We calculated the change in volume per atom and maximum gap near the Fermi level of 6 point defects in crystals that contain phosphorus. The method was r2SCAN, and the program was VASP. The results fill the table below.

\begin{tabular}{lrrrr}
\hline
crystal & crystal structure & defect & change in volume (\%) & max. gap near the Fermi level (eV) \\
\hline
ZnAlPS & R3m & Ga-doped, cell of 64 atoms & 0.058 & 2.33 \\
AlGaAsP & P3m1 & Ge-doped, cell of 36 atoms & 0.188 & 1.27 \\
Al2Ga4As3P3 & P3m1 & Si-doped, cell of 36 atoms & 0.473 & 1.25 \\
B6AsP5 & Cm & S-doped, cell of 24 atoms & -0.086 & 1.19 \\
Al3Sb2P & Imm2 & Sn-doped, cell of 30 atoms & 2.558 & 1.06 \\
CdGeP2 & I-42d & Te-doped, cell of 32 atoms & 2.827 & 1.01 \\
\hline
\end{tabular}

- The maximum gap near the Fermi level and the change in volume per atom tend to move in opposite directions. Where the maximum gap near the Fermi level is larger, the change in volume per atom is usually smaller.
- Ge-doped AlGaAsP and S-doped B6AsP5 go against the trend. The maximum gap near the Fermi level is 1.27 eV for Ge-doped AlGaAsP and 1.19 eV for S-doped B6AsP5. But the change in volume per atom is 0.188 % for Ge-doped AlGaAsP and −0.086 % for S-doped B6AsP5, so it is larger for Ge-doped AlGaAsP.
- Group the crystals by whether they contain arsenic. The 3 that do have a mean change in volume per atom of 0.192 %. The others have 1.814 %.
- The change in volume per atom ranges from −0.086 % for S-doped B6AsP5 up to 2.827 % for Te-doped CdGeP2.